The table lists the effective hole mass and formation energy of 9 crystals that contain titanium, calculated with revPBE in SIESTA. The mean atomic mass is not a result of the calculations but follows directly from the formula.

| crystal | mean atomic mass (u) | hole mass (mₑ) | formation energy (eV/atom) |
|---|---|---|---|
| CaTi2PbO6 (Cmcm) | 43.90 | 0.6 | -2.7269 |
| SrTi2SnO6 (Amm2) | 39.81 | 1.7 | -2.6964 |
| Ti2GeO6 (C222) | 29.37 | 2.3 | -2.4592 |
| ZrTi2Pb3O9 (Cmmm) | 63.50 | 0.5 | -2.2827 |
| BaTi3Pb2O9 (Cmmm) | 55.95 | 0.7 | -2.5162 |
| TiRuO3 (R3c) | 39.39 | 1.0 | -1.9079 |
| ZrTi2Pb3O9 (P4/mmm) | 63.50 | 1.7 | -2.3401 |
| SrTiO3 (cubic perovskite) | 36.70 | 1.2 | -3.1360 |
| TiSiO4 (Cmmm) | 23.32 | 1.9 | -2.6080 |

With 2.3 mₑ, Ti2GeO6 has the largest effective hole mass of all, while the effective hole mass of ZrTi2Pb3O9 (Cmmm), 0.5 mₑ, is the smallest in the table. The effective hole mass and the mean atomic mass mostly move in opposite directions: crystals with a larger effective hole mass usually show a lower mean atomic mass. The tendency does not hold for ZrTi2Pb3O9 (P4/mmm) and CaTi2PbO6. Although ZrTi2Pb3O9 (P4/mmm) has a larger effective hole mass (1.7 mₑ, compared with 0.6 mₑ), its mean atomic mass is higher: 63.50 u against 43.90 u. These calculations leave open whether all the crystals can be made, and a number of them exist only on paper.